## Calculated volume per atom, minimum direct gap and effective hole mass of crystals that contain phosphorus

For each of 8 crystals that contain phosphorus, the table gives volume per atom, minimum direct gap and effective hole mass. The values come from calculations with r2SCAN+D3(BJ)-ATM, carried out in the unnamed code.

| crystal | volume per atom (Å³) | minimum direct gap (eV) | hole mass (mₑ) |
|---|---|---|---|
| CaCdSn2P4 (I-4) | 26.9 | 1.17 | 0.331 |
| In4As3P (Cmm2) | 27.5 | 0.37 | 0.069 |
| SrCdSn2P4 (I-4) | 27.5 | 0.53 | 0.233 |
| B6PN5 (Cm) | 6.8 | 2.36 | 0.325 |
| In4AsP3 (P3m1) | 26.1 | 0.81 | 0.170 |
| TiPBr (P3m1) | 22.1 | 1.52 | 0.967 |
| In4SbP3 (P-43m) | 27.6 | 0.38 | 0.101 |
| AlGa2As2P (P3m1) | 21.7 | 1.52 | 0.206 |

Crystals with a larger minimum direct gap tend to have a smaller volume per atom. The tendency does not hold in every case. Compare CaCdSn2P4 and In4AsP3: the former has the larger minimum direct gap (1.17 eV against 0.81 eV), but its volume per atom is larger (26.9 Å³ against 26.1 Å³). The largest volume per atom in the table belongs to In4SbP3 (27.6 Å³), the smallest volume per atom to B6PN5 (6.8 Å³).